The values of lattice parameter a and maximum zone-centre phonon frequency without LO shift shown here for 8 crystals of the NiAs type come from LDA calculations carried out in the unnamed code.

| crystal | a (Å) | max. phonon at Γ, no LO shift (cm⁻¹) |
|---|---|---|
| AlN | 2.812 | 796 |
| NbS | 3.238 | 407 |
| TiS | 3.183 | 373 |
| SiGe | 3.687 | 265 |
| PdGe | 3.726 | 249 |
| NbSe | 3.360 | 248 |
| NbTe | 3.588 | 216 |
| GeSn | 3.895 | 138 |

- Of all the entries, AlN comes out with the highest maximum zone-centre phonon frequency without LO shift (796 cm⁻¹) and GeSn with the lowest maximum zone-centre phonon frequency without LO shift (138 cm⁻¹).
- There is a general tendency here: where the maximum zone-centre phonon frequency without LO shift is higher, the lattice parameter a is usually smaller.
- Comparing SiGe and NbSe shows an exception. The maximum zone-centre phonon frequency without LO shift is higher for SiGe (265 cm⁻¹) than for NbSe (248 cm⁻¹). The lattice parameter a, however, is larger for SiGe (3.687 Å) than for NbSe (3.360 Å).
- Replacing one element by the one below it in its group gives the series NbS 407 cm⁻¹, NbSe 248 cm⁻¹, NbTe 216 cm⁻¹, and the maximum zone-centre phonon frequency without LO shift drops each time.